# Defect formation energy, outward shift of the neighbours and maximum shift of a host atom calculated for cadmium vacancies

The table summarizes the defect formation energy, outward shift of the neighbours and maximum shift of a host atom computed for 9 cadmium vacancies, using the SevenNet-l3i5 method as implemented in SevenNet.

| crystal | crystal structure | defect | defect formation energy (eV) | mean outward shift of neighbours (Å) | max. shift of a host atom (Å) |
|---|---|---|---|---|---|
| ZrHfCd2O6 | R3 | Cd vacancy (site 1 of 2), cell of 29 atoms | 4.153 | 0.194 | 0.3 |
| ZnCd6Se3S4 | R3m | Cd vacancy (site 4 of 6), cell of 41 atoms | 3.311 | −0.080 | 0.2 |
| MgCd5S6 | P3m1 | Cd vacancy (site 5 of 5), cell of 47 atoms | 3.155 | −0.117 | 0.2 |
| MgCd2Te2S | I-4m2 | Cd vacancy, cell of 29 atoms | 1.861 | −0.133 | 0.3 |
| ZnCdSeS | P3m1 | Cd vacancy (next to 3 S and 1 Se), cell of 31 atoms | 3.007 | −0.174 | 0.2 |
| Zn2BeCdS4 | P3m1 | Cd vacancy, cell of 31 atoms | 2.891 | −0.242 | 0.3 |
| Zn3CdSe2S2 | P3m1 | Cd vacancy, cell of 31 atoms | 2.144 | −0.310 | 0.4 |
| Cd4Te3Se | R3m | Cd vacancy (site 1 of 2), −3% biaxial strain in the (111) plane, cell of 31 atoms | 0.890 | −0.315 | 0.4 |
| In2CdSe4 | P-42m | Cd vacancy, cell of 27 atoms | 2.514 | −0.691 | 0.9 |

- As a general tendency, crystals whose outward shift of the neighbours is larger also have a higher defect formation energy.
- This tendency is not followed by the Cd vacancy in MgCd2Te2S and the Cd vacancy in Zn2BeCdS4. Although the outward shift of the neighbours of the Cd vacancy in MgCd2Te2S is larger (−0.133 Å against −0.242 Å), its defect formation energy of 1.861 eV is lower than the 2.891 eV of the Cd vacancy in Zn2BeCdS4.
- The outward shifts of the neighbours range from −0.691 Å for the Cd vacancy in In2CdSe4 to 0.194 Å for the Cd vacancy in ZrHfCd2O6.
- When the crystals are divided according to whether they contain selenium, mean outward shifts of the neighbours of −0.314 Å (for the 5 that do) and −0.074 Å (for the others) are obtained.

Only neutral defects are included, and the pure elements are taken as the reservoir for exchanged atoms.